For each of 12 crystals with the cubic Laves structure, the lattice parameter a and bulk modulus given in the table were obtained from PBEsol calculations carried out with SIESTA 5.4.2.

| crystal | a (Å) | bulk modulus (GPa) |
|---|---|---|
| HfW2 | 7.550 | 244 |
| HfNi2 | 6.810 | 216 |
| TaZn2 | 6.986 | 179 |
| HfV2 | 7.240 | 153 |
| NaAs2 | 8.053 | 53 |
| NaSb2 | 8.980 | 37 |
| NaBi2 | 9.341 | 35 |
| RbSb2 | 9.274 | 34 |
| KSb2 | 9.169 | 34 |
| CsSb2 | 9.396 | 33 |
| KSn2 | 9.051 | 29 |
| KPb2 | 9.446 | 25 |

The data suggest an inverse tendency: where the lattice parameter a is larger, the bulk modulus is usually lower. One departure from the trend concerns NaBi2 and KSn2. With 9.341 Å against 9.051 Å, NaBi2 has the larger lattice parameter a, but its bulk modulus (35 GPa) is higher than that of KSn2 (29 GPa). A steady rise in lattice parameter a is seen when one element is exchanged for the one below it in its group: NaAs2 8.053 Å, NaSb2 8.980 Å, NaBi2 9.341 Å.